# Computed minimum direct gap and electron affinity across films that contain lithium

Runs with HSE06 in VASP 6.6.1 give the minimum direct gap and electron affinity of 11 films that contain lithium shown below. A prior relaxation with PBE supplies the structures used here.

| crystal | crystal structure | film | minimum direct gap (eV) | electron affinity (eV) |
|---|---|---|---|---|
| LiGaSe2(11-20) | R3m | 16.2 Å | 1.6 | 4.5 |
| Li2Ga2Se3S(11-20) | – | 8 Å, S at the surface | 2.4 | 4.0 |
| LiP5(100) | Pna2_1 | 10.5 Å | 1.4 | 3.6 |
| LiCdAs(110) | half-Heusler | 4.5 Å | 1.7 | 3.0 |
| LiScS2(11-20) | R-3m | 7.4 Å | 3.1 | 3.0 |
| Li3PSe4(100) | I-42m | 6.0 Å | 2.9 | 3.0 |
| Li2PdH4(101) | I4/mmm | 3.7 Å | 4.0 | 2.7 |
| Li4AgCl5(100) | I4/mmm | 3.7 Å | 4.8 | 2.6 |
| Li4SeS(11-20) | R-3m | 10.4 Å | 4.1 | 1.9 |
| Li2S(110) | antifluorite | 8.1 Å | 4.5 | 1.6 |
| LiCl(10-10) | wurtzite | 13.6 Å | 7.1 | 1.4 |

Sorting by minimum direct gap roughly reverses the order by electron affinity: the larger the minimum direct gap, the smaller the electron affinity, on the whole. Not every pair follows the rule. The minimum direct gap of LiGaSe2(11-20) is larger than that of LiP5(100), 1.6 eV against 1.4 eV, yet its electron affinity, 4.5 eV, is larger than that of LiP5(100), 3.6 eV. Of all entries, LiP5(100) shows the smallest minimum direct gap, 1.4 eV, and LiCl(10-10) the largest minimum direct gap, 7.1 eV.